The table below lists the minimum optical phonon frequency and mean nearest-neighbour distance of 6 crystals of space group I4/mcm that contain fluorine, calculated with PBEsol in Quantum ESPRESSO.

| crystal | min. optical phonon at Γ (cm⁻¹) | mean nearest-neighbour distance (Å) |
|---|---|---|
| LiHF2 | -101.09 | 1.4162 |
| NaHF2 | 98.16 | 1.4720 |
| KBrF4 | 63.90 | 2.0582 |
| KClF4 | 60.29 | 1.9690 |
| KHF2 | 102.99 | 1.5437 |
| KIF4 | 55.82 | 2.1644 |

- Of all entries, KHF2 has the highest minimum optical phonon frequency at 102.99 cm⁻¹, while LiHF2 has the lowest at -101.09 cm⁻¹.
- Across these crystals, minimum optical phonon frequency shows no clear dependence on mean nearest-neighbour distance.
- Minimum optical phonon frequency is not monotonic along the series KClF4 60.29 cm⁻¹, KBrF4 63.90 cm⁻¹, KIF4 55.82 cm⁻¹, although only a single element moves down its group.

In the table below, a negative phonon frequency stands for an imaginary one, and its presence indicates that the structure is unstable as given.